Formation energy and band gap for a set of crystals that contain chlorine

Listed are 10 crystals that contain chlorine and their formation energy and band gap. The calculations used PBE and were carried out in VASP 6.6.1.

\begin{tabular}{lrrr}
\hline
crystal & structure & formation energy (eV/atom) & band gap (eV) \\
\hline
CuAg2TeS3Cl & Cm & -0.190 & 1.0 \\
Ag10P2S8I3Cl & Cm & -0.229 & 1.2 \\
Ag5PS4Cl2 & Amm2 & -0.292 & 1.3 \\
In4Se2SCl & Cm & -0.408 & 0.0 \\
HfBrCl & P4/nmm & -0.594 & 0.0 \\
Rb2HfI5Cl & I4mm & -1.450 & 2.1 \\
Rb2SnPbCl6 & P4/mmm & -1.460 & 1.4 \\
K2TiCl6 & Fm-3m & -1.817 & 2.1 \\
Cs2Ba2I3Cl3 & Pmmm & -2.008 & 3.8 \\
Cs2KScCl6 & Fm-3m & -2.130 & 4.0 \\
\hline
\end{tabular}

Among these crystals, CuAg2TeS3Cl has the highest formation energy (-0.190 eV/atom) and Cs2KScCl6 the lowest formation energy (-2.130 eV/atom). There is a broad trend in the table. A larger band gap tends to go with a lower formation energy, though not in every case. Not every crystal fits. Ag10P2S8I3Cl has the larger band gap (1.2 eV, against 0.0 eV for HfBrCl) but the higher formation energy (-0.229 eV/atom, against -0.594 eV/atom). Crystals that contain sulfur, 4 in all, average -0.280 eV/atom in formation energy, against -1.577 eV/atom for the rest.